We report the formation energy, density and mean nearest-neighbour distance of 13 crystals of space group P4/mmm. The values were obtained from LDA calculations in CP2K 2026.2. The calculations do not provide the mean atomic mass. It is obtained from the formula of each crystal. Not all crystals considered here are necessarily possible to make. Some exist only on paper, and calculations of this kind do not decide the question.

```
crystal     formation energy (eV/atom)  mean atomic mass (u)  density (g/cm³)  mean nearest-neighbour distance (Å)
SnPb3Te3S                        -0.36                144.40              8.0                               3.0189
Pb2SeS                           -0.55                131.36              8.4                               2.9541
GaInTe2                          -0.26                109.94              6.9                               2.9865
Cs2AgBiBr6                       -1.36                106.21              5.1                               2.9475
Mg4Bi2Se                         -0.25                 84.88              5.1                               2.8704
CdSnS2                           -0.53                 73.81              5.8                               2.7617
ZnCd2Br4F2                       -1.37                 71.98              4.6                               2.3249
Cs2GeSnCl6                       -1.57                 66.99              3.8                               2.8181
HgSnF6                           -1.96                 54.16              4.7                               2.0172
HgSiF6                           -2.19                 42.83              4.1                               1.8443
Mg6ZnSn                          -0.04                 41.24              3.3                               3.0284
Mg2ZnCdO4                        -2.00                 36.30              5.8                               2.1862
ScAlN2                           -1.86                 24.99              4.3                               2.1281
```

There is a tendency for the mean nearest-neighbour distance to be larger where the formation energy is higher. The tendency does not hold for Mg4Bi2Se and SnPb3Te3S. Although Mg4Bi2Se has a higher formation energy, -0.25 eV/atom compared with -0.36 eV/atom, its mean nearest-neighbour distance of 2.8704 Å is smaller than the 3.0189 Å of SnPb3Te3S.

Another counterexample is CdSnS2. Although its formation energy (-0.53 eV/atom) is higher than that of Cs2AgBiBr6 (-1.36 eV/atom), its mean nearest-neighbour distance (2.7617 Å) is smaller than that of Cs2AgBiBr6 (2.9475 Å). A similar formation energy does not guarantee a similar mean nearest-neighbour distance. Cs2AgBiBr6 and ZnCd2Br4F2 have a formation energy of -1.36 eV/atom and -1.37 eV/atom but a mean nearest-neighbour distance of 2.9475 Å and 2.3249 Å. The largest mean nearest-neighbour distance in the table belongs to Mg6ZnSn, at 3.0284 Å, and the smallest mean nearest-neighbour distance to HgSiF6, at 1.8443 Å.